Consider the following 9 films with (11-20) faces. Their ionisation energy and band gap were calculated using GPAW with local orbitals at the PBEsol level, and the results are given in the table. It should be borne in mind that the atomic positions and cell shapes come from a prior relaxation with PBE.

| crystal | crystal structure | film | ionisation energy (eV) | band gap (eV) |
|---|---|---|---|---|
| AlGa2As2P(11-20) | P3m1 | 4.0 Å | 5.43 | 1.9 |
| MgCd2Te2Se(11-20) | P3m1 | 4.5 Å | 5.75 | 2.3 |
| InN(11-20) | wurtzite | 3.6 Å | 5.58 | 1.2 |
| TlBiSe2(11-20) | R-3m | 4.3 Å | 4.86 | 1.6 |
| GaInSb2(11-20) | P3m1 | 6.8 Å | 4.83 | 0.6 |
| MnCdS2(11-20) | R3m | 6.1 Å | 4.74 | 0.3 |
| Al2SbAs(11-20) | P3m1 | 4.2 Å | 5.32 | 1.7 |
| Pb3TeSeS(11-20) | P3m1 | 8.9 Å | 4.69 | 1.2 |
| SrZn2Sb2(11-20) | P-3m1 | 6.8 Å | 3.86 | 0.6 |

Crystals with a larger band gap tend, on the whole, to have a higher ionisation energy as well. Compare Al2SbAs(11-20) with InN(11-20). The band gap of Al2SbAs(11-20) is larger (1.7 eV against 1.2 eV), while its ionisation energy is lower (5.32 eV against 5.58 eV). Of all the crystals listed, MgCd2Te2Se(11-20) has the highest ionisation energy (5.75 eV) and SrZn2Sb2(11-20) the lowest (3.86 eV). Of the crystals listed, 3 contain antimony. Their mean ionisation energy is 4.67 eV, against 5.17 eV for the others.